Calculated maximum shift of a host atom, defect formation energy and outward shift of the neighbours of tin vacancies

For 8 tin vacancies, the maximum shift of a host atom, defect formation energy and outward shift of the neighbours come from calculations with PBE in Quantum ESPRESSO. The table collects them.

| crystal | crystal structure | defect | max. shift of a host atom (Å) | defect formation energy (eV) | mean outward shift of neighbours (Å) |
|---|---|---|---|---|---|
| GeSn3O8 | Cmmm | Sn vacancy (site 2 of 2), cell of 23 atoms | 0.170 | 10.91 | 0.110 |
| SiSn | R3m | Sn vacancy (next to 1 Si and 3 Sn), cell of 31 atoms | 0.616 | 1.17 | -0.475 |
| ZnSnAs2 | P3m1 | Sn vacancy, cell of 35 atoms | 0.341 | 2.62 | -0.255 |
| BaSnO3 | cubic perovskite | Sn vacancy, cell of 39 atoms | 0.131 | 9.69 | 0.112 |
| Rb2Sn2O3 | R-3m | Sn vacancy, cell of 27 atoms | 0.475 | 3.62 | 0.311 |
| Ta6InSn | Pm-3 | Sn vacancy, cell of 31 atoms | 0.095 | 4.00 | -0.087 |
| SiGe4Sn3 | P3m1 | Sn vacancy (site 1 of 3), cell of 31 atoms | 0.633 | 1.59 | -0.552 |
| ZrTiPt2Sn2 | R3m | Sn vacancy (4-fold site), cell of 23 atoms | 0.080 | 3.89 | 0.008 |

The defect formation energy is highest for the Sn vacancy in GeSn3O8 (10.91 eV) and lowest for the Sn vacancy in SiSn (1.17 eV). As a tendency, the maximum shift of a host atom is smaller in crystals whose defect formation energy is higher. An exception to the trend: the Sn vacancy in GeSn3O8 has a higher defect formation energy than the Sn vacancy in ZrTiPt2Sn2 (10.91 eV against 3.89 eV), but a larger maximum shift of a host atom (0.170 Å against 0.080 Å). The mean defect formation energy is 8.07 eV for the 3 crystals that contain oxygen, and 2.65 eV for the others.